## Table of calculated effective electron masses for crystals of three elements

The table below lists the effective electron masses of 14 crystals of three elements, calculated with mBJ in VASP. Prior to these calculations, all structures were relaxed with HSE06. The mean atomic mass listed in the table is not a result of the calculations but follows directly from the chemical formula.

```
crystal,structure,electron mass (mₑ),mean atomic mass (u)
SrZnO2,Cmcm,0.419,46.2
BaTiO3,R3m,2.401,46.6
Al5Sb3Te3,Pmm2,0.240,80.3
SnSeS,Pc,0.529,76.6
Mg3ZnSe4,P-43m,0.253,56.8
KTlO,C2/m,0.501,86.5
MgWN2,P6_3/mmc,0.485,59.0
SiC2N4,Pn-3m,1.406,15.4
SnSiO4,R3m,0.807,35.1
Ca6SeS5,P-62m,0.612,40.0
MgCN2,I-42d,0.792,16.1
Pb2TeSe,P4/mmm,0.187,155.2
ZnCN2,I-42d,0.863,26.4
SiGe5N8,Pm,0.334,35.9
```

No crystal in the table exceeds the effective electron mass of BaTiO3, which is 2.401 mₑ, and none falls below that of Pb2TeSe, which is 0.187 mₑ. There is a general tendency for the effective electron mass to be smaller in crystals with a higher mean atomic mass. The tendency does not hold for BaTiO3 and MgCN2: with 46.6 u the mean atomic mass of BaTiO3 is higher than the 16.1 u of MgCN2, while the effective electron mass of BaTiO3, 2.401 mₑ, is larger than that of MgCN2, 0.792 mₑ. Although the mean atomic mass is almost identical for SrZnO2 (46.2 u) and BaTiO3 (46.6 u), the effective electron mass is 0.419 mₑ for the former and 2.401 mₑ for the latter.